# Computed Debye temperature, Young's modulus and Poisson's ratio for a set of crystals that contain rhodium

Using UPET 0.3.1 at the PET-OMat-S level, we have calculated the Debye temperature, Young's modulus and Poisson's ratio of 10 crystals that contain rhodium. The results are collected in the table below.

```
crystal             elastic Debye temperature (K)  Young's modulus (GPa)  Poisson's ratio
Cu2AgRh (P2/m)                             303.89                    130            0.352
PtRh7 (Fmm2)                               337.34                    215            0.358
Al8CoNi4Rh (P2/m)                          558.28                    216            0.238
CoRh (P2/m)                                424.68                    222            0.139
CoRh (P4/nmm)                              466.93                    284            0.227
Co3Rh2Ir (Cm)                              401.69                    250            0.241
Al6CoRh2Ru3 (Cmmm)                         515.98                    263            0.268
Sc4FeCo3Rh4 (P2/m)                         358.90                    141            0.321
Co2Rh (C2/m)                               426.83                    212            0.174
Ti2GaRh (Pmmm)                             303.40                    101            0.382
```

The Debye temperature and the Poisson's ratio broadly move in opposite directions: where the former is higher, the latter is usually lower. Al8CoNi4Rh and CoRh (P2/m) run counter to this tendency. The Debye temperature of Al8CoNi4Rh (558.28 K) exceeds that of CoRh (P2/m) (424.68 K), whereas the Poisson's ratio of Al8CoNi4Rh (0.238) is higher than that of CoRh (P2/m) (0.139). The mean Poisson's ratio is 0.230 for the 7 crystals that contain cobalt and 0.364 for all others.